### Results for silicon vacancies: maximum shift of a host atom, defect formation energy and outward shift of the neighbours

For 15 silicon vacancies, the table shows the maximum shift of a host atom, defect formation energy and outward shift of the neighbours. These were obtained from SevenNet-l3i5 calculations in SevenNet 0.13.0.

| crystal | crystal structure | defect | max. shift of a host atom (Å) | defect formation energy (eV) | mean outward shift of neighbours (Å) |
|---|---|---|---|---|---|
| Si7C | Amm2 | Si vacancy (site 2 of 5), cell of 31 atoms | 0.55 | 1.1 | -0.31 |
| SiGe | P2_1 | Si vacancy (site 7 of 8), cell of 31 atoms | 0.44 | 1.9 | -0.29 |
| SiGe2 | Pm | Si vacancy (site 4 of 4), cell of 23 atoms | 0.33 | 1.8 | -0.27 |
| Si | diamond | Si vacancy, cell of 31 atoms | 0.25 | 2.2 | -0.25 |
| Li4Mg2SiSn | Cmm2 | Si vacancy, cell of 31 atoms | 0.23 | 1.6 | 0.06 |
| HfTi2TaSi8 | Pm | Si vacancy (site 2 of 8), cell of 23 atoms | 0.23 | 1.1 | -0.05 |
| TiSi2 | Fddd | Si vacancy, +2.4% biaxial strain in the (001) plane, cell of 35 atoms | 0.19 | 1.7 | -0.04 |
| TiNbSi4 | Amm2 | Si vacancy (site 2 of 4), cell of 29 atoms | 0.18 | 1.0 | -0.06 |
| Ti3IrSi4 | Pmc2_1 | Si vacancy (site 1 of 4), cell of 31 atoms | 0.17 | 1.5 | -0.06 |
| NbWSi4 | C2/m | Si vacancy (next to 2 Nb, 5 Si and 3 W), cell of 35 atoms | 0.15 | 1.7 | -0.04 |
| Si3SnO8 | Cmmm | Si vacancy (site 2 of 2), cell of 23 atoms | 0.15 | 12.8 | 0.13 |
| TiCoNiSi6 | P3m1 | Si vacancy (next to 1 Co, 3 Ni and 6 Si), cell of 35 atoms | 0.14 | 1.6 | -0.03 |
| Si3GeO8 | Cmmm | Si vacancy (site 2 of 2), cell of 23 atoms | 0.14 | 14.3 | 0.10 |
| LaSi | Pnma | Si vacancy, cell of 31 atoms | 0.11 | 1.9 | 0.06 |
| NdRh2Si2 | I4/mmm | Si vacancy, cell of 24 atoms | 0.07 | 2.5 | 0.04 |

Of all crystals in the table, the Si vacancy in Si3SnO8 has the largest outward shift of the neighbours, at 0.13 Å. The smallest outward shift of the neighbours belongs to the Si vacancy in Si7C, at -0.31 Å. Crystals with a larger outward shift of the neighbours mostly have a smaller maximum shift of a host atom. There are exceptions. The tendency fails for the Si vacancy in Li4Mg2SiSn and the Si vacancy in NbWSi4. Of the two, the Si vacancy in Li4Mg2SiSn has the larger outward shift of the neighbours, with 0.06 Å against -0.04 Å. But the maximum shift of a host atom of the Si vacancy in Li4Mg2SiSn is larger: 0.23 Å against 0.15 Å.

The pure elements serve as the source and sink of atoms. The defects themselves are neutral.